Net spin moment per atom, formation energy and volume per atom across a set of crystals of space group R-3

Calculated with PBE in VASP, the net spin moment per atom, formation energy and volume per atom of 15 crystals of space group R-3 are collected in the table below. Mean atomic masses in the table follow directly from the formulas and are not results of the calculations.

```
crystal,net moment per atom (μB),mean atomic mass (u),formation energy (eV/atom),volume per atom (Å³)
Mn3SO6,1.50,29.29,-1.11,10.85
Mn3TeO6,1.50,38.84,-1.29,12.51
Mn3SeO6,1.30,33.98,-1.19,11.33
V3CrTe6,0.91,97.04,-0.29,25.06
Fe5CuSe6,0.82,68.05,-0.10,15.98
Co6Pd14Bi7,0.42,122.46,0.02,17.65
Al7Ga6Co13,0.29,52.82,-0.31,12.21
Y3VAu5,0.29,144.72,-0.68,21.34
CdCoO3,0.20,43.87,-0.95,11.30
Li8VO6,0.07,13.50,-2.01,8.30
NiMo6Se8,0.05,84.41,-0.41,20.08
LiFePO4,0.00,22.54,-1.89,11.72
Co3AuSb8,0.00,112.32,-0.11,21.61
MnGeO3,0.00,35.11,-1.56,10.84
Co3CuBi8,0.00,159.35,0.18,23.97
```

Between the mean atomic mass and the net spin moment per atom, no clear relation can be seen in these results. Down one group of the periodic table, the series Mn3SO6 1.50 μB, Mn3SeO6 1.30 μB, Mn3TeO6 1.50 μB shows a net spin moment per atom that goes up at some steps and down at others. The 4 crystals that contain manganese have a mean net spin moment per atom of 1.07 μB, the others one of 0.28 μB.

As volumes from PBE are usually slightly larger than measured, the resulting densities are usually slightly too low.